# Elastic constant C12, elastic constant C44 and maximum zone-centre phonon frequency without LO shift of crystals that contain scandium

Below are elastic constant C12, elastic constant C44 and maximum zone-centre phonon frequency without LO shift of 12 crystals that contain scandium. None of the values is measured. They were computed in SevenNet with SevenNet-l3i5.

```
crystal     structure  C12 (GPa)  C44 (GPa)  max. phonon at Γ, no LO shift (cm⁻¹)
Sc2ZnO4        spinel     109.06         80                                 582.0
Sc2RuBiO6          R3     137.29         50                                 553.3
Sc3In2N5       I4/mmm     103.30        109                                 583.4
Sc2GaInSe6      P-3m1      61.46         18                                 271.3
ScZn2AuPd4       R-3m     119.25          7                                 213.8
Sc3AlO6            R3     151.64         85                                 645.0
Sc2AlInO6       P-6m2     162.54         79                                 744.9
ScAl2InO6          R3     156.33         87                                 671.1
La2ScAlO6         R-3     133.80         64                                 695.8
LuY2ScO6        P-6m2     128.69         73                                 606.8
Sc2ZnSi        P4/mmm     106.50         41                                 255.3
BaSc4Si3       P4/mmm      48.96         28                                 268.2
```

The elastic constant C12 and the maximum zone-centre phonon frequency without LO shift tend to rise together. Crystals with a higher elastic constant C12 mostly have a higher maximum zone-centre phonon frequency without LO shift. The trend fails for ScZn2AuPd4 and Sc3In2N5. By elastic constant C12, ScZn2AuPd4 is ahead: 119.25 GPa against 103.30 GPa. By maximum zone-centre phonon frequency without LO shift, the result is lower for ScZn2AuPd4: 213.8 cm⁻¹ against 583.4 cm⁻¹. The highest elastic constant C12 belongs to Sc2AlInO6, at 162.54 GPa. The lowest belongs to BaSc4Si3, at 48.96 GPa.